Crystals of space group P3m1: band gaps

For 14 crystals of space group P3m1, the band gaps were calculated with HSE06, using VASP. The results are gathered in the table below. The crystal structures were relaxed beforehand with PBE, a different method from the one used for these values. We should keep in mind that the mean atomic mass is taken from the formula. It is not a calculated result.

```
crystal      mean atomic mass (u)  band gap (eV)
ScAl3N4                     22.74           4.30
MnZnTeO                     65.98           0.00
Na2Li2TeSe3                 53.05           0.89
SiGe5Sn2                    78.58           0.00
AlInBiAs                   106.43           0.00
HfTi2CN2                    52.37           0.00
AlGa2N3                     34.74           3.43
ZrHfSnO6                    53.82           3.77
BeCdSeS                     58.11           1.96
SrLiLaHf3O9                 60.86           5.25
Pb2TeS                     143.51           1.50
B3SbP2                      36.02           0.89
ZnHgPbTe3                  142.66           1.09
GdLuO3                      76.04           5.54
```

If we take the 4 crystals that contain oxygen, their mean band gap is 3.64 eV. For the remaining crystals it is 1.41 eV. In this table the band gap and the mean atomic mass show no clear relation to each other.

The calculations describe each crystal as if it existed, but they do not show that it can be made, and some of these crystals exist only on paper.